For 6 films with (010) faces that contain tungsten, the work function and density of states near the Fermi level were calculated with WC, using GPAW. The results are given in the following table. The structures used were those relaxed previously with PBE, a separate method.

| crystal | crystal structure | film | work function (eV) | DOS within 0.2 eV of the Fermi level (states/eV per atom) |
|---|---|---|---|---|
| NbW(010) | Cmme | 4.6 Å | 4.605 | 1.204 |
| IrWO4(010) | Cmmm | 6.8 Å | 5.736 | 0.889 |
| TaW(010) | Cmmm | 11.5 Å | 4.866 | 0.810 |
| W2MoSi5Ge(010) | Cm | 9.2 Å | 4.418 | 0.563 |
| WSiGe(010) | Cmcm | 16.1 Å | 4.379 | 0.475 |
| W2MoSi4Ge2(010) | Imm2 | 19.6 Å | 4.901 | 0.398 |

A plot of the density of states near the Fermi level against the work function for these crystals would show no clear trend. A nearly equal work function (4.866 eV for TaW(010), 4.901 eV for W2MoSi4Ge2(010)) does not bring an equal density of states near the Fermi level here: the values are 0.810 states/eV per atom and 0.398 states/eV per atom.